**Densities of states near the Fermi level across crystals of space group Imm2**

The values in this table are densities of states near the Fermi level for 11 crystals of space group Imm2, calculated in CP2K 2026.2 at the PBEsol level. The atomic positions and cell shapes were taken from a prior r2SCAN relaxation. Keep in mind that the average atomic mass is simply worked out from the formula and involves no calculation of the crystal.

```
crystal	mean atomic mass (u)	DOS within 0.2 eV of the Fermi level (states/eV per atom)
ZrV2CN2	38.86	0.587
TiNbVN3	38.96	0.550
Cu2GeO3	41.29	0.166
Cu2GeS3	49.32	0.093
CoNiPtSi6	53.47	0.150
Zr3HfNbN5	61.51	0.353
Cu2GeSe3	72.77	0.150
ZrHf2CN2	81.37	0.258
KLaAs	84.31	0.614
Cu2GeTe3	97.09	0.181
Ta3WN4	97.84	0.295
```

The highest density of states near the Fermi level in the table belongs to KLaAs (0.614 states/eV per atom), and the lowest to Cu2GeS3 (0.093 states/eV per atom). For these crystals, knowing the density of states near the Fermi level does not help much in guessing the mean atomic mass.